The elastic constant C11, elastic constant C33 and minimum optical phonon frequency shown for the following 11 crystals of space group R3 were obtained by calculation, with GFN1-xTB as the method and tblite as the code.

| crystal | C11 (GPa) | C33 (GPa) | min. optical phonon at Γ (cm⁻¹) |
|---|---|---|---|
| Ga5InAs6 | 98.79 | 120.30 | 39.93 |
| In8AsP7 | 96.94 | 119.34 | 35.31 |
| Ag5AuCl6 | 47.58 | 57.15 | 27.21 |
| In7As6P | 75.77 | 78.92 | 33.74 |
| AlGa7Sb2As6 | 91.77 | 106.29 | 50.98 |
| AlGa5As6 | 97.90 | 116.87 | 45.91 |
| Co3RhSi4 | 264.95 | 245.18 | 144.59 |
| Al6AsP5 | 121.87 | 140.14 | 83.66 |
| Al8AsP7 | 112.32 | 113.77 | 84.09 |
| In6AsP5 | 98.42 | 119.96 | 40.95 |
| AlGa7As6N2 | 113.00 | 103.81 | 62.02 |

As a rule, the minimum optical phonon frequency is higher where the elastic constant C11 is higher, though the trend is not strict. The trend does not hold for Ga5InAs6 and AlGa7Sb2As6. Although Ga5InAs6 has a higher elastic constant C11 (98.79 GPa versus 91.77 GPa), its minimum optical phonon frequency is lower, at 39.93 cm⁻¹ compared with 50.98 cm⁻¹.